## Comparing films that contain magnesium by mean nearest-neighbour distance and surface energy

This step of the workflow collects the mean nearest-neighbour distance and surface energy of 11 films that contain magnesium, each calculated with rigid-ion Morse using LAMMPS 22 Jul 2025.

| crystal | crystal structure | film | mean nearest-neighbour distance (Å) | surface energy (J/m²) |
|---|---|---|---|---|
| MgSn2O5(001) | Cmcm | 10.2 Å | 1.9571 | 1.99 |
| MgSnO3(0001) | R-3 | 9.3 Å | 2.0038 | 0.99 |
| Mg3Zn2O5(001) | Immm | 15.1 Å | 2.0649 | 1.96 |
| Mg4NiO5(100) | C2/m | 17.1 Å | 2.0438 | 2.86 |
| MgZn3O4(010) | Amm2 | 3.9 Å | 1.9000 | 3.05 |
| MgZn4O5(100) | I-4 | 10.8 Å | 1.9502 | 1.99 |
| MgO(110) | rock salt | 22.3 Å | 2.0968 | 2.02 |
| MgZn2O3(010) | Imm2 | 9.8 Å | 1.9331 | 1.28 |
| MgNi2O3(10-10) | P-3m1 | 7.7 Å | 1.9653 | 2.91 |
| MgCoO2(100) | Pmn2_1 | 4.9 Å | 1.9405 | 1.24 |
| Mg3ZnO4(11-20) | P3m1 | 8.0 Å | 1.9490 | 1.25 |

The largest mean nearest-neighbour distance in the table belongs to MgO(110) (2.0968 Å), and the smallest to MgZn3O4(010) (1.9000 Å). The values in the table do not show any clear tendency linking the surface energy with the mean nearest-neighbour distance.